# Band gap, electron affinity, ionisation energy and mean nearest-neighbour distance in single layers

The table lists the band gap, electron affinity, ionisation energy and mean nearest-neighbour distance of 10 single layers, calculated with PBEsol in CP2K.

| crystal | band gap (eV) | electron affinity (eV) | ionisation energy (eV) | mean nearest-neighbour distance (Å) |
|---|---|---|---|---|
| AlN | 3.4 | 2.06 | 5.4 | 1.8039 |
| SiP | 1.8 | 4.05 | 5.9 | 2.2705 |
| CuF2 | 1.7 | 5.77 | 7.5 | 1.9204 |
| ZnSnI2Br4 | 1.4 | 5.20 | 6.6 | 2.6710 |
| VReS4 | 1.3 | 4.28 | 5.6 | 2.3372 |
| PtSnSeS3 | 1.0 | 4.67 | 5.7 | 2.4498 |
| Zr2Hf2Se3S5 | 0.6 | 5.42 | 6.0 | 2.5635 |
| Zr3Se4S2 | 0.5 | 5.39 | 5.9 | 2.6141 |
| ZnGeI6 | 0.2 | 5.78 | 6.0 | 2.8005 |
| Ta2MoS6 | 0.2 | 5.76 | 6.0 | 2.4302 |

At 7.5 eV, the ionisation energy of CuF2 is the highest in the table. At 5.4 eV, that of AlN is the lowest. For most crystals, the higher the ionisation energy, the larger the electron affinity. The trend does not always hold. ZnSnI2Br4 has a higher ionisation energy than Zr2Hf2Se3S5 (6.6 eV against 6.0 eV), yet its electron affinity is smaller: 5.20 eV compared with 5.42 eV.